## Calculated band gap and effective electron mass of crystals that contain tin

This table holds band gap and effective electron mass for 9 crystals that contain tin. The calculations used PBE as implemented in GPAW 26.7.0. Mean atomic masses come from the formulas, not from the calculations.

```json
[
  {"crystal": "SiGe2SnO8", "structure": "C2", "band gap (eV)": 2.9, "electron mass (mₑ)": 0.570, "mean atomic mass (u)": 35.0},
  {"crystal": "Si2Sn2SO7", "structure": "Cm", "band gap (eV)": 0.8, "electron mass (mₑ)": 0.316, "mean atomic mass (u)": 36.5},
  {"crystal": "SrMoSnO6", "structure": "P312", "band gap (eV)": 2.0, "electron mass (mₑ)": 0.789, "mean atomic mass (u)": 44.3},
  {"crystal": "HfGeSn2O8", "structure": "Imm2", "band gap (eV)": 1.5, "electron mass (mₑ)": 0.252, "mean atomic mass (u)": 51.4},
  {"crystal": "Cd2SiSnN4", "structure": "Pc", "band gap (eV)": 0.6, "electron mass (mₑ)": 0.127, "mean atomic mass (u)": 53.5},
  {"crystal": "ZrHf2SnO8", "structure": "I-42m", "band gap (eV)": 3.7, "electron mass (mₑ)": 0.835, "mean atomic mass (u)": 57.9},
  {"crystal": "PtSn3S8", "structure": "R-3m", "band gap (eV)": 1.0, "electron mass (mₑ)": 0.564, "mean atomic mass (u)": 67.3},
  {"crystal": "TiSnPb2O6", "structure": "Pm", "band gap (eV)": 1.9, "electron mass (mₑ)": 0.603, "mean atomic mass (u)": 67.7},
  {"crystal": "Cs2SnI5Cl", "structure": "I4mm", "band gap (eV)": 0.4, "electron mass (mₑ)": 0.297, "mean atomic mass (u)": 117.2}
]
```

ZrHf2SnO8 has the largest band gap, at 3.7 eV. Cs2SnI5Cl has the smallest band gap, at 0.4 eV. A larger band gap tends to go with a larger effective electron mass. HfGeSn2O8 is an exception. Its band gap is larger than that of Si2Sn2SO7 (1.5 eV against 0.8 eV), but its effective electron mass is smaller (0.252 mₑ against 0.316 mₑ). Crystals that contain oxygen (6 of them) average 2.1 eV in band gap, the rest 0.7 eV.